The band gap and formation energy of crystals of 5 elements

This section turns to 10 crystals of 5 elements, whose band gap and formation energy were computed with PBE as implemented in GPAW and are listed in the table that follows.

\begin{tabular}{lrrr}
\hline
crystal & structure & band gap (eV) & formation energy (eV/atom) \\
\hline
Ge2BiSbTe4Se & Cm & 0.159 & -0.120 \\
MgMn6AlGa2As3 & P-6m2 & 0.000 & -0.174 \\
GaAuGeTe3Se & P1 & 0.289 & -0.211 \\
ZnCu4HgSi2Se8 & C2 & 0.256 & -0.336 \\
Ca3Zn6Bi2As3P & P31m & 0.000 & -0.508 \\
ZrHfNbNiSi4 & Pm & 0.000 & -0.563 \\
TiTa2WC2N2 & P3m1 & 0.000 & -0.579 \\
Ti2PdPtSiGe & P-4m2 & 0.814 & -0.761 \\
BaCaTiNbO6 & P4mm & 0.000 & -2.947 \\
BaSrHfTiO6 & Cm & 2.447 & -3.187 \\
\hline
\end{tabular}

For the crystals considered here, knowing the formation energy says little about the band gap, as no consistent relation between them can be seen. For the 4 crystals that contain titanium, the formation energy averages -1.869 eV/atom, whereas for the remaining crystals it averages -0.319 eV/atom. Within this set, Ge2BiSbTe4Se has the highest formation energy, at -0.120 eV/atom, whereas BaSrHfTiO6 has the lowest formation energy, at -3.187 eV/atom.